**Calculated electron affinity, ionisation energy and minimum direct gap of sheets that contain bromine**

Calculations with LDA in SIESTA 5.4.2 give the electron affinity, ionisation energy and minimum direct gap for the 11 sheets that contain bromine in the table below.

\begin{tabular}{lrrrr}
\hline
crystal & form & electron affinity (eV) & ionisation energy (eV) & minimum direct gap (eV) \\
\hline
MgBr2 & single layer & 2.29 & 7.42 & 5.127 \\
LiBrO4 & single layer & 5.31 & 8.38 & 3.231 \\
PbBrF & single layer & 4.32 & 7.17 & 3.338 \\
ZnGeBr6 & single layer & 5.63 & 6.91 & 1.302 \\
HfBrN & 2 layers & 4.42 & 6.22 & 2.319 \\
ZnSnBr6 & single layer & 5.28 & 7.09 & 1.850 \\
MgIBr & single layer & 2.42 & 6.12 & 3.813 \\
CuBr & single layer & 3.27 & 5.30 & 2.033 \\
MoTe4Br & single layer & 4.40 & 5.26 & 0.906 \\
SnBrN & single layer & 4.94 & 6.38 & 1.436 \\
Zn3CdBr8 & single layer & 3.34 & 6.90 & 3.577 \\
\hline
\end{tabular}

- As a rule of thumb, a larger electron affinity goes with a smaller minimum direct gap in this table, with some exceptions.
- LiBrO4 and MoTe4Br go against this. Although LiBrO4 has the larger electron affinity of the two (5.31 eV and 4.40 eV), its minimum direct gap of 3.231 eV is larger than the 0.906 eV of MoTe4Br.
- Take PbBrF and MoTe4Br: their electron affinities (4.32 eV and 4.40 eV) are close, while their minimum direct gaps (3.338 eV and 0.906 eV) are clearly apart.